Crystals that contain chromium and their maximum atomic spin moment and band gap

We calculate the maximum atomic spin moment and band gap of 10 crystals that contain chromium with optB86b-vdW in VASP, and the following table reports the results. Before these calculations, we relax the crystal structures with PBE. We derive the mean atomic mass from the formula alone, not from the calculations.

| crystal | structure | mean atomic mass (u) | max. spin moment of an atom (μB) | band gap (eV) |
|---|---|---|---|---|
| CsCr2O6 | Fd-3m | 37.0 | 0.539 | 0.000 |
| CrAlFeSb | P2_1 | 64.1 | 2.178 | 0.000 |
| Nb4CrCN4 | R3m | 49.2 | 2.336 | 0.000 |
| LiCrO2 | C2/m | 22.7 | 2.685 | 1.324 |
| CrAgO2 | C2/m | 48.0 | 2.730 | 0.847 |
| NaCrO2 | C2/m | 26.7 | 2.749 | 1.553 |
| CuCrO2 | C2/m | 36.9 | 2.760 | 1.268 |
| KCrO2 | C2/m | 30.8 | 2.777 | 1.455 |
| CrGa2Fe | P4/mmm | 61.8 | 2.926 | 0.000 |
| Cr2Se3 | R-3 | 68.2 | 3.042 | 0.000 |

In the series LiCrO2 1.324 eV, NaCrO2 1.553 eV, KCrO2 1.455 eV, one element descends its group, and the band gap rises at some steps and falls at others. The table shows a general tendency for the mean atomic mass to drop as the band gap grows. CrAgO2 and CsCr2O6 depart from the trend. With a band gap of 0.847 eV, CrAgO2 exceeds CsCr2O6 (0.000 eV), yet the mean atomic mass of CrAgO2, 48.0 u, is higher than that of CsCr2O6, 37.0 u. The mean band gap is 1.075 eV among the 6 crystals that contain oxygen and 0.000 eV among the others.